## Computed surface energy and mean nearest-neighbour distance of selected films that contain cobalt

Calculated values of surface energy and mean nearest-neighbour distance are given below for 17 films that contain cobalt. All were obtained with PET-OMat-S in UPET 0.3.1.

| crystal | crystal structure | film | surface energy (J/m²) | mean nearest-neighbour distance (Å) |
|---|---|---|---|---|
| CoPt(110) | P4/mmm | 5.7 Å | 2.214 | 2.6235 |
| CrCoIrPb(110) | F-43m | 6.7 Å | 0.967 | 2.5293 |
| CoCu2(0001) | P-3m1 | 6.3 Å | 1.509 | 2.5112 |
| Co2RhRu2(11-20) | R3m | 7.8 Å | 2.433 | 2.4818 |
| Zr2InCo2(100) | P4/mbm | 3.5 Å | 1.516 | 2.4532 |
| Co3Mo(10-10) | P6_3/mmc | 8.8 Å | 2.823 | 2.4499 |
| CoCu(100) | C2/m | 16.5 Å | 1.634 | 2.4400 |
| Co3Rh(311) | Cu3Au type | 5.4 Å | 2.385 | 2.4348 |
| CoNiCu(100) | Imm2 | 6.1 Å | 2.195 | 2.3980 |
| MnCo2(0001) | CdI2 type | 11.9 Å | 2.160 | 2.3978 |
| FeCoNi2(110) | P4mm | 3.5 Å | 2.400 | 2.3811 |
| CoGe(001) | P2_13 | 7.0 Å | 1.261 | 2.3616 |
| CoNiSiGe(010) | Pmn2_1 | 5.3 Å | 1.800 | 2.3377 |
| CoNiAs2(001) | Pnnm | 7.2 Å | 1.028 | 2.3273 |
| CoNiSi(100) | Pnma | 9.8 Å | 2.145 | 2.2997 |
| CoNi3B2(110) | Fmm2 | 7.2 Å | 2.355 | 2.0255 |
| CoNiB2(100) | Pmn2_1 | 5.9 Å | 2.705 | 1.9304 |

The surface energy and the mean nearest-neighbour distance do not appear to be related in any clear way here. Of the crystals listed, Co3Mo(10-10) has the highest surface energy, at 2.823 J/m², and CrCoIrPb(110) the lowest, at 0.967 J/m².